For this exercise, the maximum atomic spin moments of 9 crystals that contain iron were calculated with revPBE, using VASP, and collected in the table below. Before these calculations, the crystal structures had been relaxed with PBE. The column for mean atomic mass did not come from the calculations. It was worked out from the formula.

| crystal | mean atomic mass (u) | max. spin moment of an atom (μB) |
|---|---|---|
| Mn2FeO3 (P-3m1) | 36 | 4.33 |
| FeMoBiP (Pm) | 98 | 1.35 |
| FeSi (P6/mmm) | 42 | 1.26 |
| Cr2FeSe2S2 (C2/m) | 55 | 3.09 |
| GeFe2O4 (spinel) | 35 | 3.59 |
| FeCuSeO (P3m1) | 54 | 3.55 |
| FeMoPbP (Pm) | 97 | 1.14 |
| FeMoSbP (Pm) | 76 | 1.13 |
| FeSi (C2/m) | 42 | 1.52 |

As a rule, though not without exceptions, the crystals with the higher mean atomic mass were those with the smaller maximum atomic spin moment. For Cr2FeSe2S2 compared with FeSi (P6/mmm), the tendency was reversed. The mean atomic mass was 55 u against 42 u, while the maximum atomic spin moment was 3.09 μB against 1.26 μB, so Cr2FeSe2S2 had the higher mean atomic mass and still the larger maximum atomic spin moment. The 3 crystals that contain oxygen had a mean maximum atomic spin moment of 3.82 μB, against 1.58 μB for the rest.